The minimum direct gap, effective hole mass, density and formation energy of 6 crystals of space group Cm were calculated with PBEsol, using SIESTA, and are collected in the table.

| crystal | minimum direct gap (eV) | hole mass (mₑ) | density (g/cm³) | formation energy (eV/atom) |
|---|---|---|---|---|
| Ge4SnTe5 | 0.38 | 0.1 | 6.212 | -0.1445 |
| Zr3HfO8 | 4.56 | 3.4 | 5.480 | -3.6108 |
| HfTi3O8 | 2.98 | 3.0 | 4.992 | -3.3967 |
| Rb2IBrO6 | 1.90 | 0.5 | 4.602 | -0.9962 |
| Na3Cu5O4 | 0.85 | 1.0 | 4.540 | -0.7494 |
| K2IBrO6 | 1.56 | 0.3 | 3.869 | -0.9840 |

No consistent trend connects the minimum direct gap with the density in the table. The highest density belongs to Ge4SnTe5 (6.212 g/cm³) and the lowest to K2IBrO6 (3.869 g/cm³).